This table lists the elastic constant C13 and volume per atom of 7 crystals of three elements. The values were calculated with PET-OMat-S in UPET. Unlike the other values, the mean atomic mass is not a result of the calculations. It is taken from the formula.

```
crystal	C13 (GPa)	mean atomic mass (u)	volume per atom (Å³)
LaBC (I4mm)	17.2	53.91	18.694
SnSeS (R3m)	15.0	76.58	26.053
TaCrC2 (P4/mmm)	96.0	64.24	10.275
Li2ZnSi3 (P3m1)	23.9	27.25	15.632
YTi2N (P6_3/mmc)	36.9	49.66	16.716
ZrWSe4 (P4/mmm)	48.2	98.49	22.208
Fe3GeC2 (P6_3/mmc)	126.3	44.03	9.823
```

The columns for volume per atom and elastic constant C13 show a trend. The elastic constant C13 mostly decreases as the volume per atom increases. One exception can be seen when ZrWSe4 is compared with Li2ZnSi3. ZrWSe4 has the larger volume per atom, 22.208 Å³ against 15.632 Å³. But its elastic constant C13 is higher, 48.2 GPa against 23.9 GPa. Of the crystals in the table, 3 contain carbon. Their mean elastic constant C13 is 79.8 GPa. The mean elastic constant C13 of all others is 31.0 GPa.